### Computed maximum atomic spin moment and surface energy for films with (11-20) faces

The table below lists the maximum atomic spin moment and surface energy of 9 films with (11-20) faces, all calculated with PBE in VASP.

| crystal | crystal structure | film | max. spin moment of an atom (μB) | surface energy (J/m²) |
|---|---|---|---|---|
| CoIr(11-20) | R-3m | 4.0 Å | 1.838 | 2.60 |
| FeCoNi(11-20) | P3m1 | 6.3 Å | 2.952 | 2.24 |
| FeCo(11-20) | WC type | 7.5 Å | 2.959 | 2.01 |
| CoCu(11-20) | R-3m | 3.7 Å | 1.877 | 1.95 |
| MnCu(11-20) | R-3m | 9.0 Å | 3.924 | 1.56 |
| NiPd(11-20) | WC type | 8.1 Å | 0.920 | 1.53 |
| TiMnSbAs(11-20) | P3m1 | 3.7 Å | 3.703 | 0.69 |
| EuCuO2(11-20) | R-3m | 3.7 Å | 6.169 | 0.59 |
| KGdSeO(11-20) | R3m | 3.8 Å | 6.776 | 0.26 |

The largest maximum atomic spin moment in the table belongs to KGdSeO(11-20) (6.776 μB), the smallest to NiPd(11-20) (0.920 μB). As a rule, though not always, a crystal with a larger maximum atomic spin moment has a lower surface energy. An exception is found in FeCoNi(11-20) and NiPd(11-20), where the crystal with the larger maximum atomic spin moment, FeCoNi(11-20) (2.952 μB against 0.920 μB), has the higher surface energy, 2.24 J/m² against 1.53 J/m².